**A data brief on crystals of three elements: volume per atom, maximum zone-centre phonon frequency without LO shift, band gap and density**

We calculated the volume per atom, maximum zone-centre phonon frequency without LO shift, band gap and density of 11 crystals of three elements with PBE+D3, using CP2K. The results are summarized in the table.

```
crystal            volume per atom (Å³)  max. phonon at Γ, no LO shift (cm⁻¹)  band gap (eV)  density (g/cm³)
Li3BrO (Pm-3m)                   12.134                                   507           4.64             3.19
K2IBr (P4/mmm)                   37.056                                   138           3.02             3.19
SiSn3C4 (P-43m)                  14.740                                   672           1.81             6.09
Al2GaP3 (P3m1)                   20.571                                   446           1.61             2.91
Hg3SeS2 (C2)                     24.834                                   323           0.77             8.30
Al2SbP (R3m)                     24.812                                   412           0.37             3.46
InAlSb2 (R3m)                    32.678                                   308           0.30             4.89
Lu2BiAs (R-3m)                   25.981                                   165           0.00            10.13
LiAlAg2 (Heusler)                15.178                                   366           0.00             6.83
GaIn3N4 (P-43m)                  14.875                                   586           0.00             6.56
Hg2TeSe (R3m)                    32.639                                   161           0.00             7.73
```

As a rule, the maximum zone-centre phonon frequency without LO shift is lower where the volume per atom is larger, though the trend is not strict. The trend does not hold for SiSn3C4 and Li3BrO. Although SiSn3C4 has a larger volume per atom (14.740 Å³ versus 12.134 Å³), its maximum zone-centre phonon frequency without LO shift is higher, at 672 cm⁻¹ compared with 507 cm⁻¹. The highest maximum zone-centre phonon frequency without LO shift in the table belongs to SiSn3C4, at 672 cm⁻¹, and the lowest to K2IBr, at 138 cm⁻¹.